### Minimum direct gap and mean nearest-neighbour distance across sheets that contain oxygen

The minimum direct gap and mean nearest-neighbour distance shown below for 13 sheets that contain oxygen were calculated with PBE, with every run done in CP2K 2026.2.

| crystal | minimum direct gap (eV) | mean nearest-neighbour distance (Å) |
|---|---|---|
| AlGaO3 | 2.2 | 1.8415 |
| GaBCO | 1.4 | 1.7708 |
| NbGaSe2O2 | 1.1 | 2.0925 |
| ZnAl2O4 | 1.8 | 1.8066 |
| NiPtO4 | 0.6 | 1.9335 |
| ZnSnO2 | 3.3 | 2.0929 |
| ScAlO3 | 2.2 | 1.9150 |
| WMoO4 | 1.7 | 2.0304 |
| AgPb4ClO4 | 2.8 | 2.3279 |
| MoO2 | 1.7 | 2.0459 |
| TaIBrO | 1.0 | 2.3390 |
| AlInO3 | 1.6 | 1.9947 |
| TiO2 | 3.5 | 1.8216 |

GaBCO and TaIBrO mark the lower and upper limits of the mean nearest-neighbour distance, with 1.7708 Å and 2.3390 Å respectively. We see no consistent pattern linking mean nearest-neighbour distance to minimum direct gap among these crystals. With almost equal mean nearest-neighbour distance, 1.8066 Å for ZnAl2O4 and 1.8216 Å for TiO2, the two crystals still differ clearly in minimum direct gap: 1.8 eV and 3.5 eV.